### Crystals that contain calcium: calculated density, basal-plane lattice thermal conductivity at 300 K and minimum optical phonon frequency

For 7 crystals that contain calcium I computed density, basal-plane lattice thermal conductivity at 300 K and minimum optical phonon frequency at the PBEsol level in VASP. The table gives the values.

| crystal | density (g/cm³) | basal-plane lattice thermal conductivity at 300 K (W/(m K)) | min. optical phonon at Γ (cm⁻¹) |
|---|---|---|---|
| CaAs2O6 (P-31m) | 4.544 | 19.2 | 188.92 |
| CaBe2N2 (I4/mcm) | 2.765 | 16.4 | 136.42 |
| CaMg2AsP (P3m1) | 2.933 | 5.6 | 134.43 |
| Ca2MgSe3 (P-3m1) | 4.008 | 6.1 | 91.61 |
| BaCaLi2Sb2 (P-3m1) | 4.457 | 2.3 | 71.88 |
| CaCd2As2 (P-3m1) | 5.857 | 2.7 | 63.82 |
| CaGeO3 (R-3c) | 3.760 | 2.3 | 51.92 |

Of all the crystals, CaAs2O6 has the highest minimum optical phonon frequency, at 188.92 cm⁻¹, and CaGeO3 has the lowest, at 51.92 cm⁻¹. Sorting by basal-plane lattice thermal conductivity at 300 K shows a tendency: the crystals with a higher basal-plane lattice thermal conductivity at 300 K mostly have a higher minimum optical phonon frequency. An exception is Ca2MgSe3: its basal-plane lattice thermal conductivity at 300 K (6.1 W/(m K)) is higher than that of CaMg2AsP (5.6 W/(m K)), yet its minimum optical phonon frequency (91.61 cm⁻¹) is lower than that of CaMg2AsP (134.43 cm⁻¹).